For 12 crystals of space group P2/m that contain sulfur, the table gives the lattice parameter b, mean nearest-neighbour distance and density that the unnamed code yields at the PBE+D3(BJ) level.

| crystal | b (Å) | mean nearest-neighbour distance (Å) | density (g/cm³) |
|---|---|---|---|
| VSnS4 | 3.444 | 2.4072 | 4.23 |
| Ga4Se3S3 | 3.618 | 2.4497 | 4.97 |
| Sb4Se3S3 | 3.945 | 2.7257 | 5.30 |
| Bi4Se3S3 | 4.076 | 2.8105 | 7.21 |
| ZrHfS4 | 3.622 | 2.5425 | 5.07 |
| ZrSnSe2S2 | 3.684 | 2.6273 | 5.03 |
| TaPtS4 | 3.498 | 2.4269 | 7.30 |
| PtReS4 | 3.316 | 2.3798 | 8.09 |
| PtWS4 | 3.392 | 2.4019 | 7.68 |
| HfSnS4 | 3.628 | 2.5505 | 5.28 |
| WSnS4 | 3.433 | 2.4374 | 5.81 |
| Sb4Te3S3 | 4.080 | 2.7683 | 5.83 |

The table places Sb4Te3S3 at the top in lattice parameter b, with 4.080 Å, and PtReS4 at the bottom, with 3.316 Å. A larger lattice parameter b tends to go with a larger mean nearest-neighbour distance in this set. One exception involves VSnS4 and WSnS4. The lattice parameter b of VSnS4 is larger (3.444 Å against 3.433 Å), but its mean nearest-neighbour distance is smaller (2.4072 Å against 2.4374 Å).